### Table of ionisation energy, minimum direct gap and electron affinity for films with (110) faces

The following table holds calculated values of the ionisation energy, minimum direct gap and electron affinity for 9 films with (110) faces. The calculations were done with r2SCAN in the unnamed code.

```
crystal	crystal structure	film	ionisation energy (eV)	minimum direct gap (eV)	electron affinity (eV)
C(110)	diamond	3.8 Å, H-capped	3.91	3.2	0.70
Ge(110)	diamond	14.3 Å, H-capped	4.37	1.2	3.56
KNaSe(110)	half-Heusler	10.3 Å	3.89	2.4	1.54
SiGe(110)	zinc blende	5.9 Å, H-capped	4.84	1.8	3.06
Pb2SeS(110)	P4mm	12.3 Å	4.65	1.6	3.06
MgHgTe2(110)	I-42d	9.1 Å	5.64	1.8	3.80
MgZnTe2(110)	–	11 Å, Te at the surface	5.71	2.7	3.17
MgO(110)	rock salt	19.3 Å	4.83	2.8	2.08
Ba2Sn3O8(110)	C2/m	5.7 Å	5.03	2.7	2.48
```

The largest minimum direct gap in the table is found for C(110) (3.2 eV), and the smallest for Ge(110) (1.2 eV). Where the electron affinity is larger, the minimum direct gap is mostly smaller. Against this tendency, MgHgTe2(110) has a larger electron affinity than Pb2SeS(110) (3.80 eV against 3.06 eV) and still a larger minimum direct gap (1.8 eV against 1.6 eV).